# Distance to the site's neighbours, substitution energy and change in volume per atom of arsenic-doped crystals

I calculated the distance to the site's neighbours, substitution energy and change in volume per atom of 14 arsenic-doped crystals with PET-OMat-S+D3(BJ), using UPET 0.3.1, and collected the results in the table below.

| crystal | crystal structure | defect | mean distance to neighbours (Å) | substitution energy (eV) | change in volume (%) |
|---|---|---|---|---|---|
| Ga4SnSb2Se | I-42m | As-doped, cell of 40 atoms | 2.4923 | -0.36 | -1.149 |
| WTeS | P-3m1 | As-doped, −2.25% biaxial strain in the (0001) plane, cell of 24 atoms | 2.5825 | -0.21 | -0.524 |
| SiGe | P3m1 | As-doped, cell of 36 atoms | 2.4411 | 0.32 | 0.052 |
| GaIn3TeSe3 | P3m1 | As-doped, cell of 32 atoms | 2.5041 | 1.01 | -0.569 |
| MoSe2 | R3m | As-doped, −0.75% biaxial strain in the (0001) plane, cell of 36 atoms | 2.5602 | 1.06 | -0.329 |
| MgZnTe2 | P-4m2 | As-doped, cell of 32 atoms | 2.4596 | 1.09 | -1.218 |
| WSe2 | P6_3/mmc | As-doped, +2.4% biaxial strain in the (0001) plane, cell of 24 atoms | 2.5682 | 1.12 | -0.204 |
| CrWSe2S2 | P3m1 | As-doped, −2% biaxial strain in the (0001) plane, cell of 24 atoms | 2.4429 | 1.49 | 0.020 |
| Mo2SeS3 | P3m1 | As-doped, cell of 24 atoms | 2.5600 | 1.59 | -0.083 |
| ZrSnSe2S2 | P3m1 | As-doped, cell of 24 atoms | 2.6881 | 1.67 | 0.615 |
| Ga3InS4 | P3m1 | As-doped, cell of 32 atoms | 2.4141 | 1.80 | 0.827 |
| MgZn2SeS2 | P3m1 | As-doped, +1.5% biaxial strain in the (0001) plane, cell of 24 atoms | 2.4068 | 2.03 | 0.206 |
| CdS | wurtzite | As-doped, cell of 36 atoms | 2.5491 | 2.22 | 0.907 |
| ZrHf2Se4S2 | Cm | As-doped, cell of 27 atoms | 2.6514 | 2.54 | -0.017 |

I see a tendency for crystals with a higher substitution energy to have a larger change in volume per atom too, with some exceptions. This does not hold for As-doped WSe2 and As-doped SiGe: As-doped WSe2 has the higher substitution energy of the two, 1.12 eV against 0.32 eV, and still the smaller change in volume per atom, -0.204 % against 0.052 %. I find the highest substitution energy for As-doped ZrHf2Se4S2 (2.54 eV) and the lowest substitution energy for As-doped Ga4SnSb2Se (-0.36 eV). The mean substitution energy comes to 1.64 eV over the 8 crystals that contain sulfur, and to 0.71 eV over all others. The defects are neutral, and their energies are for atoms exchanged with the pure elements.